## On the mean nearest-neighbour distance, density and density of states near the Fermi level of crystals that contain hafnium

We calculated the mean nearest-neighbour distance, density and density of states near the Fermi level of 8 crystals that contain hafnium with PBEsol in VASP. The table reports the results.

<table>
<tr><th>crystal</th><th>structure</th><th>mean nearest-neighbour distance (Å)</th><th>density (g/cm³)</th><th>DOS within 0.2 eV of the Fermi level (states/eV per atom)</th></tr>
<tr><td>HfAl3</td><td>Cu3Au type</td><td>2.87</td><td>6.457</td><td>0.445</td></tr>
<tr><td>Ca2Mg2ScHfGe4</td><td>Amm2</td><td>2.71</td><td>5.191</td><td>0.365</td></tr>
<tr><td>HfTi8</td><td>Amm2</td><td>2.68</td><td>6.115</td><td>0.961</td></tr>
<tr><td>HfNi</td><td>Cmcm</td><td>2.60</td><td>12.598</td><td>0.644</td></tr>
<tr><td>HfNbSi2</td><td>P4/mmm</td><td>2.60</td><td>7.760</td><td>0.617</td></tr>
<tr><td>HfTi5Ga4</td><td>P4/m</td><td>2.59</td><td>7.089</td><td>1.070</td></tr>
<tr><td>Hf3PbB</td><td>Pm-3m</td><td>2.47</td><td>13.135</td><td>0.544</td></tr>
<tr><td>HfTa3C4</td><td>C2/m</td><td>2.23</td><td>14.225</td><td>0.284</td></tr>
</table>

Of all crystals in the table, HfAl3 has the largest mean nearest-neighbour distance, at 2.87 Å. The smallest mean nearest-neighbour distance belongs to HfTa3C4, at 2.23 Å. The mean nearest-neighbour distance mostly falls as the density rises. Compare HfNi with HfTi5Ga4. The density is 12.598 g/cm³ for HfNi and 7.089 g/cm³ for HfTi5Ga4. The mean nearest-neighbour distance, however, is 2.60 Å for HfNi and 2.59 Å for HfTi5Ga4, so it is larger for HfNi.